# Point defects in crystals that contain titanium and their distance to the site's neighbours and change in volume per atom

What we had here were 10 point defects in crystals that contain titanium, and for each of them we calculated the distance to the site's neighbours and change in volume per atom with LDA, using the unnamed code.

| crystal | crystal structure | defect | mean distance to neighbours (Å) | change in volume (%) |
|---|---|---|---|---|
| Ti3IrSi4 | Pm | 12.5% Bi | 2.88 | 8.29 |
| TiSiC2 | P3m1 | P-doped, cell of 48 atoms | 2.27 | 2.05 |
| TiSiO4 | P-6m2 | Al-doped, cell of 36 atoms | 1.73 | 1.78 |
| Ti2TaNi6Pt3 | Pmm2 | 16.7% Cu | 2.63 | 1.13 |
| Hf2TiNbO8 | C2/m | 12.5% F | 2.15 | -0.13 |
| Sr2TiNbO6 | P4/mmm | Co-doped, cell of 40 atoms | 2.00 | -0.14 |
| Ti | P6/mmm | V-doped, cell of 36 atoms | 2.77 | -0.55 |
| Zr3HfTiN5 | R3m | Mo-doped, cell of 40 atoms | 2.23 | -0.69 |
| Ba2ZrTiO6 | P4mm | Sr-doped, cell of 30 atoms | 2.84 | -0.79 |
| TiO2 | P4_2/mnm | Fe-doped, cell of 24 atoms | 1.87 | -1.72 |

Knowing the distance to the site's neighbours of a crystal in this set told us little about its change in volume per atom. With almost equal distances to the site's neighbours (2.88 Å for Ti3IrSi4 with 12.5% Bi, 2.84 Å for Sr-doped Ba2ZrTiO6), the two still differed clearly in change in volume per atom, 8.29 % against -0.79 %. For change in volume per atom, the range ran from -1.72 % for Fe-doped TiO2 up to 8.29 % for Ti3IrSi4 with 12.5% Bi.